Change in volume per atom, distance to the site's neighbours and substitution energy of point defects in crystals that contain antimony

The table lists change in volume per atom, distance to the site's neighbours and substitution energy for 15 point defects in crystals that contain antimony, calculated with MACE-MPA-0+D3(BJ) in MACE 0.3.16.

| crystal | crystal structure | defect | change in volume (%) | mean distance to neighbours (Å) | substitution energy (eV) |
|---|---|---|---|---|---|
| Sb2S3 | R-3m | Cl-doped, −0.5% biaxial strain in the (0001) plane, cell of 35 atoms | 1.7 | 3.00 | -0.3 |
| Bi3SbTe5Se | R3m | I-doped, cell of 40 atoms | 1.7 | 3.20 | -0.2 |
| Sb2Se3 | Pnma | I-doped, cell of 40 atoms | 1.6 | 3.17 | -0.3 |
| Sb4Se3S3 | Pmc2_1 | Te-doped, cell of 40 atoms | 1.0 | 3.10 | 0.5 |
| Sb2Te2S | P1 | Bi-doped, cell of 30 atoms | 0.8 | 2.79 | -0.2 |
| SbSBr | Pnma | Te-doped, cell of 24 atoms | 0.4 | 2.95 | 1.6 |
| Bi5SbSe6 | P3m1 | Pb-doped, cell of 36 atoms | 0.2 | 3.07 | -0.2 |
| InAlSb2 | P-4m2 | Ga-doped, −2.25% biaxial strain in the (001) plane, cell of 32 atoms | 0.0 | 2.66 | -0.1 |
| Al2Ga4InSb7 | Cm | Zn-doped, cell of 28 atoms | -0.2 | 2.63 | 0.2 |
| AlGaBiSb | R3m | Se-doped, cell of 28 atoms | -0.8 | 2.62 | -0.4 |
| Bi2Sb4Te9 | P-1 | Se-doped, cell of 30 atoms | -0.8 | 2.88 | -0.2 |
| Al2In4Sb5P | P3m1 | Se-doped, cell of 36 atoms | -0.9 | 2.70 | -0.8 |
| Sc2BiSbTe2Se4 | P1 | S-doped, cell of 30 atoms | -0.9 | 2.68 | -0.4 |
| BiSbTe3 | R3m | Zn-doped, cell of 35 atoms | -1.4 | 2.94 | 0.1 |
| InSb | zinc blende | Ru-doped, cell of 32 atoms | -2.3 | 2.54 | 1.3 |

The mean change in volume per atom is 1.0 % for the 4 crystals that contain sulfur and -0.3 % for the remainder. In most cases, the distance to the site's neighbours increases as the change in volume per atom does. Against this tendency, Ga-doped InAlSb2 has a larger change in volume per atom than Zn-doped BiSbTe3 (0.0 % against -1.4 %) and still a smaller distance to the site's neighbours (2.66 Å against 2.94 Å).

Defect energies are for neutral defects, with atoms exchanged with the pure elements.